## Table of band gap, ionisation energy and electron affinity for films that contain arsenic

Values of band gap, ionisation energy and electron affinity for 9 films that contain arsenic follow. They were calculated with PBE in SIESTA 5.4.2. Structures were relaxed beforehand with r2SCAN.

```
crystal,crystal structure,film,band gap (eV),ionisation energy (eV),electron affinity (eV)
Al2AsP(110),Pmn2_1,3.4 Å,2.667,5.6,2.9
AlGa2Sb2As(11-20),P3m1,4.2 Å,1.495,4.9,3.4
AlIn2SbAs2(010),Imm2,8.6 Å,0.815,4.6,3.7
GaInBiAs(11-20),R3m,11.0 Å,0.408,4.3,3.8
AlAs(110),zinc blende,18.1 Å,1.012,5.2,4.2
AlGaIn4As6(010),Cm,6.3 Å,0.562,4.8,4.2
In3AsP2(100),Imm2,6.3 Å,0.653,5.0,4.3
IrAs2(010),P2_1/c,6.1 Å,0.496,5.0,4.5
Al4GaSb4As(010),Cm,6.5 Å,0.186,4.8,4.6
```

- The largest band gap belongs to Al2AsP(110), at 2.667 eV. The smallest band gap belongs to Al4GaSb4As(010), at 0.186 eV.
- Crystals with a larger band gap mostly have a smaller electron affinity.
- The trend does not hold for In3AsP2(100) and GaInBiAs(11-20). In3AsP2(100) has the larger band gap, 0.653 eV against 0.408 eV, but its electron affinity is larger, 4.3 eV against 3.8 eV.